## Band gap, elastic constant C33 and electronic permittivity for a set of crystals that contain sulfur

We calculated the band gap, elastic constant C33 and electronic permittivity of 8 crystals that contain sulfur with LDA in VASP and give the results in the table. Unlike the other columns, the mean atomic mass comes from the formula, not from the calculations.

| crystal | mean atomic mass (u) | band gap (eV) | C33 (GPa) | electronic relative permittivity |
|---|---|---|---|---|
| Ag3AuS2 (R32) | 97.5 | 0.918 | 91 | 10.05 |
| Ga2CS (P3m1) | 45.9 | 1.081 | 180 | 8.18 |
| Al2CS (P3m1) | 24.5 | 1.557 | 183 | 7.20 |
| Be3CdSe3S (R3m) | 51.1 | 2.471 | 143 | 6.38 |
| CdZnS2 (P-4m2) | 60.5 | 1.361 | 102 | 6.37 |
| ZnS (wurtzite) | 48.7 | 2.196 | 162 | 6.05 |
| Ca2ZrTiS2O4 (I4mm) | 34.7 | 2.164 | 120 | 5.59 |
| SrCaS2 (R-3m) | 48.0 | 2.017 | 104 | 5.22 |

The elastic constant C33 ranges from 91 GPa for Ag3AuS2 up to 183 GPa for Al2CS. In most cases a crystal whose mean atomic mass is higher than another's has an elastic constant C33 that is lower. One case against the tendency: Be3CdSe3S has a mean atomic mass of 51.1 u and SrCaS2 one of 48.0 u, but the elastic constant C33 of Be3CdSe3S (143 GPa) is higher than that of SrCaS2 (104 GPa). ZnS and Ca2ZrTiS2O4 also go against the trend. ZnS has the higher mean atomic mass (48.7 u against 34.7 u), yet its elastic constant C33 is higher (162 GPa against 120 GPa).